For 8 crystals that contain antimony, effective hole mass and minimum direct gap were computed. The method was AM05, and the program was SIESTA 5.4.2. The table shows the results. The structures used here come from a relaxation with PBE. That step came first. No calculation is needed for the mean atomic mass. The formula gives it.

| crystal | structure | mean atomic mass (u) | hole mass (mₑ) | minimum direct gap (eV) |
|---|---|---|---|---|
| Al2GaSb3 | Imm2 | 81.49 | 0.115 | 0.8 |
| Al3SbAs2 | Pm | 58.76 | 0.213 | 1.0 |
| NbSbH2O6 | R-3 | 31.27 | 1.054 | 2.5 |
| Al4SbAs2P | R3m | 51.31 | 0.262 | 0.7 |
| B3SbAsP | P3m1 | 43.35 | 0.262 | 1.5 |
| Al4GaSb5 | I-4 | 78.65 | 0.137 | 1.0 |
| Na2NbSbO6 | R-3 | 35.66 | 2.598 | 2.4 |
| Al3Sb2As | P-4m2 | 66.56 | 0.177 | 0.8 |

The effective hole mass is largest for Na2NbSbO6 (2.598 mₑ) and smallest for Al2GaSb3 (0.115 mₑ). A higher mean atomic mass mostly goes with a smaller effective hole mass. Na2NbSbO6 does not follow this. Its mean atomic mass is higher than that of NbSbH2O6, 35.66 u against 31.27 u. Yet its effective hole mass is larger: 2.598 mₑ against 1.054 mₑ. Of the crystals in the table, 5 contain aluminium. Mean effective hole mass of this group: 0.181 mₑ. Mean effective hole mass of the others: 1.305 mₑ.